# Results for films that contain barium: electron affinity, ionisation energy and mean nearest-neighbour distance

For 9 films that contain barium, the electron affinity, ionisation energy and mean nearest-neighbour distance were computed at the HSE06 level with the unnamed code. The table gives the results.

| crystal | crystal structure | film | electron affinity (eV) | ionisation energy (eV) | mean nearest-neighbour distance (Å) |
|---|---|---|---|---|---|
| BaMg2As2(11-20) | P-3m1 | 11.2 Å | 2.7 | 4.33 | 2.77 |
| Ba2MgAs2(100) | Cmc2_1 | 9.1 Å | 2.5 | 3.52 | 2.85 |
| Ba3Lu2O6(101) | I4/mmm | 8.4 Å | 1.1 | 4.97 | 2.25 |
| BaY2NiO5(100) | Immm | 5.6 Å | 1.7 | 4.75 | 2.16 |
| Ba2Cu2O3(100) | C2/m | 6.5 Å | 1.3 | 4.34 | 1.97 |
| Ba2ZrO4(100) | I4/mmm | 10.4 Å | 0.9 | 4.53 | 2.23 |
| Ba2SrS3(100) | Immm | 11.0 Å | 1.6 | 4.33 | 3.01 |
| BaTiS4(001) | C2/c | 11.1 Å | 3.5 | 5.79 | 2.31 |
| Ba2CuP2O8(001) | C2/m | 13.2 Å | 3.0 | 6.66 | 1.73 |

Of all entries, Ba2CuP2O8(001) has the highest ionisation energy, 6.66 eV, and Ba2MgAs2(100) the lowest, 3.52 eV. The table shows a tendency for the ionisation energy to drop as the mean nearest-neighbour distance rises. Compare BaTiS4(001) and Ba2Cu2O3(100): the mean nearest-neighbour distance is 2.31 Å for BaTiS4(001) and 1.97 Å for Ba2Cu2O3(100), while the ionisation energy is 5.79 eV and 4.34 eV. Against the tendency, the ionisation energy of BaTiS4(001) is higher.